**Table of mean nearest-neighbour distance and surface energy for films that contain magnesium**

For 18 films that contain magnesium, the mean nearest-neighbour distance and surface energy were calculated with SevenNet-l3i5 using SevenNet and are given below.

| crystal | crystal structure | film | mean nearest-neighbour distance (Å) | surface energy (J/m²) |
|---|---|---|---|---|
| MgZn2CdO4(010) | Amm2 | 7.9 Å | 1.947 | 2.095 |
| MgAlInO4(11-20) | R3m | 8.2 Å | 1.928 | 1.135 |
| MgTi2O5(001) | Cmcm | 10.1 Å | 1.855 | 1.040 |
| MgZn3O4(11-20) | R3m | 6.4 Å | 1.928 | 0.982 |
| MgIn2N2(11-20) | R-3m | 6.7 Å | 2.151 | 0.952 |
| Mg3ZnO4(110) | P4/mmm | 6.3 Å | 2.120 | 0.770 |
| LiMg2Pt(110) | Heusler | 6.8 Å | 2.736 | 0.643 |
| MgF2(110) | rutile | 16.4 Å | 1.985 | 0.579 |
| MgCuAs(001) | P4/nmm | 12.6 Å | 2.630 | 0.480 |
| MgZnF4(100) | Cmmm | 10.1 Å | 2.002 | 0.478 |
| MgSi(010) | P-1 | 11.5 Å | 2.571 | 0.463 |
| MgZnSe2(11-20) | P3m1 | 6.1 Å | 2.460 | 0.394 |
| Li2Mg(100) | Cmcm | 7.3 Å | 2.836 | 0.392 |
| MgZn2Se3(11-20) | P3m1 | 8.1 Å | 2.456 | 0.384 |
| MgTe(10-10) | P6_3mc | 12.0 Å | 2.748 | 0.344 |
| Mg5Te2S3(100) | I-4m2 | 4.3 Å | 2.497 | 0.319 |
| Mg3Te2S(11-20) | P3m1 | 6.5 Å | 2.587 | 0.311 |
| MgZn2CdTe4(010) | Cm | 4.5 Å | 2.648 | 0.171 |

In general, the mean nearest-neighbour distance is smaller where the surface energy is higher. LiMg2Pt(110) and MgZn2Se3(11-20) run against this tendency. The surface energy is 0.643 J/m² for LiMg2Pt(110) and 0.384 J/m² for MgZn2Se3(11-20), but the mean nearest-neighbour distance of LiMg2Pt(110), 2.736 Å, is larger than that of MgZn2Se3(11-20), 2.456 Å. The highest surface energy belongs to MgZn2CdO4(010) (2.095 J/m²). The lowest belongs to MgZn2CdTe4(010) (0.171 J/m²). For MgCuAs(001) and MgZnF4(100), the surface energy is 0.480 J/m² and 0.478 J/m², nearly the same, whereas the mean nearest-neighbour distance is 2.630 Å and 2.002 Å.